The table lists the maximum atomic spin moments of 10 crystals of space group R3m, calculated with r2SCAN in VASP. The crystal structures had been relaxed with PBE+U beforehand. Unlike the other columns, the mean atomic mass is fixed by the chemical formula.

```
crystal	mean atomic mass (u)	max. spin moment of an atom (μB)
V2SnO6	35.2	0.0
Ba4NiRe2O12	61.7	1.6
Co5NiO8	34.4	2.6
CsBa2Co2F9	49.7	2.7
CrPb4Bi3O13	81.7	2.8
Cr3AsO7	31.2	2.9
Mn3CoAg2O8	40.5	3.1
NaCr11O17	29.9	3.5
Ba4MnOs2O12	61.9	4.0
RbFe11O17	33.5	4.1
```

The largest maximum atomic spin moment belongs to RbFe11O17 (4.1 μB), the smallest maximum atomic spin moment to V2SnO6 (0.0 μB). For these crystals, the maximum atomic spin moment gives no clear indication of the mean atomic mass.

These results do not establish that each crystal can be made. Some of the structures exist only on paper.